### Crystals that contain niobium compared by density, mean nearest-neighbour distance and maximum zone-centre phonon frequency without LO shift

Here we turn to 11 crystals that contain niobium. Their density, mean nearest-neighbour distance and maximum zone-centre phonon frequency without LO shift, as calculated with SevenNet-l3i5 in SevenNet 0.13.0, are listed in the table that follows. Only the mean atomic mass stands apart from the calculated values, because it is determined by the formula. Calculations of this type leave open whether all the crystals listed can be made, and some of them have so far existed only on paper.

```
crystal     structure  density (g/cm³)  mean nearest-neighbour distance (Å)  max. phonon at Γ, no LO shift (cm⁻¹)  mean atomic mass (u)
Na6TaNbO16         C2             3.41                                 1.78                                935.37                 27.82
SrLiZrNbO6      F-43m             4.52                                 2.19                                874.94                 37.47
Ca2NbAlO6       Fm-3m             4.21                                 2.07                                863.81                 29.60
K3Ta2NbO9      P4/mmm             6.01                                 2.18                                785.86                 47.74
Sr2TiNbO6        I4/m             5.30                                 2.14                                707.89                 41.20
HfNbPb2O6        P4mm             9.11                                 2.16                                671.94                 78.18
TaNbC            P3m1            11.15                                 2.20                                653.76                 95.29
NbPb2BiO6      P4/mmm             8.65                                 2.25                                637.63                 81.23
HfNb2N3          C2/m             9.96                                 2.20                                598.23                 67.72
TiNbSi2Ge2         C2             6.16                                 2.61                                402.33                 57.03
NbMnCo3Cu3      P-4m2             8.80                                 2.54                                241.98                 64.41
```

Of the crystals in the table, Na6TaNbO16 has the highest maximum zone-centre phonon frequency without LO shift, 935.37 cm⁻¹, and NbMnCo3Cu3 the lowest, 241.98 cm⁻¹. The table suggests that the maximum zone-centre phonon frequency without LO shift generally runs against the mean nearest-neighbour distance: crystals whose mean nearest-neighbour distance is larger mostly have a maximum zone-centre phonon frequency without LO shift that is lower.

SrLiZrNbO6 is one case that doesn't fit. Its mean nearest-neighbour distance of 2.19 Å is larger than the 2.14 Å of Sr2TiNbO6. Its maximum zone-centre phonon frequency without LO shift of 874.94 cm⁻¹ is higher than the 707.89 cm⁻¹ of Sr2TiNbO6. If we separate out the 7 crystals that contain oxygen, their mean maximum zone-centre phonon frequency without LO shift comes to 782.49 cm⁻¹, compared with 474.07 cm⁻¹ for the others.